Density of states near the Fermi level and Fermi velocity for a set of elemental crystals

This table holds 6 elemental crystals. Each row gives the density of states near the Fermi level and Fermi velocity, calculated with G0W0@PBEsol in VASP. PBEsol provides the relaxed structures. The calculations here start from them.

\begin{tabular}{lrrr}
\hline
crystal & structure & DOS within 0.2 eV of the Fermi level (states/eV per atom) & mean Fermi velocity (×10⁵ m/s) \\
\hline
Mo & fcc & 1.30 & 5.053 \\
Pt & fcc & 1.78 & 4.368 \\
Sb & fcc & 0.68 & 14.332 \\
Cu & hcp & 0.33 & 9.856 \\
W & fcc & 1.29 & 4.624 \\
Pt & bcc & 0.91 & 7.173 \\
\hline
\end{tabular}

As a rule, a higher density of states near the Fermi level comes with a lower Fermi velocity. The rule is a tendency, not a law. W has a density of states near the Fermi level of 1.29 states/eV per atom and a Fermi velocity of 4.624 ×10⁵ m/s. Mo has a higher density of states near the Fermi level, 1.30 states/eV per atom. Its Fermi velocity, 5.053 ×10⁵ m/s, is nonetheless higher. This pair goes against the trend. Pt (fcc) shows the lowest Fermi velocity, 4.368 ×10⁵ m/s. Sb shows the highest, 14.332 ×10⁵ m/s.